Shear modulus, elastic constant C12, minimum optical phonon frequency and elastic constant C44 of crystals that contain tin

The table below lists the shear modulus, elastic constant C12, minimum optical phonon frequency and elastic constant C44 of 11 crystals that contain tin, as calculated with optB88-vdW in CP2K.

| crystal | structure | shear modulus (GPa) | C12 (GPa) | min. optical phonon at Γ (cm⁻¹) | C44 (GPa) |
|---|---|---|---|---|---|
| GeSnN2 | R-3m | 70.8 | 82.6 | −160.5 | 56.12 |
| SnPbTeS | P4/mmm | 26.1 | 41.9 | −124.0 | 15.72 |
| GeSn2Te2Se | P-3m1 | 29.7 | 18.3 | −67.2 | 43.36 |
| HfSnSe4 | P-3m1 | 19.6 | 26.2 | 18.7 | 7.94 |
| Sn3Se5S | P3m1 | 17.7 | 27.1 | 20.9 | 9.34 |
| WSnSe2S2 | P3m1 | 23.6 | 33.0 | 22.2 | 10.61 |
| HfSnS4 | P-3m1 | 24.7 | 30.2 | 22.6 | 10.27 |
| SnBiSbTe4 | R3m | 19.6 | 17.0 | 29.9 | 25.14 |
| PtSnS4 | P-3m1 | 27.1 | 43.9 | 31.5 | 14.40 |
| InSnPBr | R3m | 12.5 | 17.4 | 64.2 | 11.42 |
| SnSe2 | CdI2 type | 16.8 | 26.0 | 117.3 | 8.76 |

As a rule, those crystals whose minimum optical phonon frequency is higher have a shear modulus that is lower. Not every crystal fits. PtSnS4 has a higher minimum optical phonon frequency than HfSnSe4 (31.5 cm⁻¹ against 18.7 cm⁻¹), but a higher shear modulus (27.1 GPa against 19.6 GPa). At the upper end of the range of minimum optical phonon frequencies stands SnSe2 with 117.3 cm⁻¹, and at the lower end GeSnN2 with −160.5 cm⁻¹. Those 3 crystals in the table that contain tellurium average −53.8 cm⁻¹ in minimum optical phonon frequency, while the others average 17.1 cm⁻¹. A phonon frequency shown as negative in the table is in fact imaginary, and the occurrence of such a frequency means that this form of the structure is not stable.